Calculated density and volume per atom of crystals of the NiAs type

Calculations with PBEsol in VASP provided the density and volume per atom of the 12 crystals of the NiAs type listed here. Only the chemical formula is needed for the mean atomic mass, so it is not a result of the calculations.

\begin{tabular}{lrrr}
\hline
crystal & density (g/cm³) & mean atomic mass (u) & volume per atom (Å³) \\
\hline
KBr & 2.79 & 59.5 & 35.5 \\
MoSb & 8.66 & 108.9 & 20.9 \\
HfSi & 8.80 & 103.3 & 19.5 \\
BBi & 10.04 & 109.9 & 18.2 \\
SiGe & 4.73 & 50.4 & 17.7 \\
LiCl & 2.17 & 21.2 & 16.2 \\
WSe & 13.65 & 131.4 & 16.0 \\
BeS & 2.82 & 20.5 & 12.1 \\
TiB & 4.09 & 29.3 & 11.9 \\
CuF & 6.03 & 41.3 & 11.4 \\
WO & 15.76 & 99.9 & 10.5 \\
SiN & 4.15 & 21.0 & 8.4 \\
\hline
\end{tabular}

The density and the mean atomic mass tend to rise together: a higher density usually comes with a higher mean atomic mass. SiN does not follow this tendency: its density is higher than that of KBr (4.15 g/cm³ compared with 2.79 g/cm³), yet its mean atomic mass is lower (21.0 u compared with 59.5 u). The volume per atom is 35.5 Å³ for KBr and 8.4 Å³ for SiN. This difference explains why KBr is the less dense crystal despite its heavier atoms. In this set, LiCl has the lowest density, 2.17 g/cm³, and WO the highest, 15.76 g/cm³.